### Crystals that contain sulfur: mean nearest-neighbour distance, density and formation energy

For 11 crystals that contain sulfur, the mean nearest-neighbour distance, density and formation energy were calculated with PBEsol, using GPAW. The results are gathered in the table below. Unlike the other columns, the mean atomic mass does not come from the calculations but from the formula of each crystal.

| crystal | mean nearest-neighbour distance (Å) | density (g/cm³) | formation energy (eV/atom) | mean atomic mass (u) |
|---|---|---|---|---|
| Na4MnSN2 (P4/mmm) | 2.279 | 2.8 | -0.31 | 25.87 |
| Ta3SbS10 (P4mm) | 2.317 | 3.1 | -0.29 | 70.37 |
| Cs2SiS4 (C2/m) | 2.491 | 3.3 | -1.04 | 60.31 |
| KNbS3 (R3m) | 2.497 | 3.3 | -1.02 | 45.64 |
| AlGaCdS4 (I-4) | 2.308 | 3.6 | -0.84 | 48.19 |
| YCuS2 (R-3m) | 2.264 | 3.6 | -1.31 | 54.14 |
| ZnAg2GeS4 (I-4) | 2.321 | 4.8 | -0.40 | 60.25 |
| Sn4TeSe2S5 (Cm) | 2.625 | 5.1 | -0.36 | 76.72 |
| Ge4Te3S5 (Cm) | 2.506 | 5.3 | -0.14 | 69.47 |
| SnPb3Te3S (P4/mmm) | 3.049 | 7.8 | -0.35 | 144.40 |
| Pb4TeSeS2 (Cmmm) | 3.013 | 8.1 | -0.46 | 137.44 |

Of all the crystals listed, SnPb3Te3S has the largest mean nearest-neighbour distance, at 3.049 Å. The smallest mean nearest-neighbour distance belongs to YCuS2, at 2.264 Å. If we compare the mean atomic mass with the mean nearest-neighbour distance, we see a general tendency for a higher mean atomic mass to come with a larger mean nearest-neighbour distance. Ta3SbS10 and KNbS3 are one example that goes against this tendency. Ta3SbS10 has the higher mean atomic mass (70.37 u against 45.64 u), but its mean nearest-neighbour distance is smaller: 2.317 Å against 2.497 Å.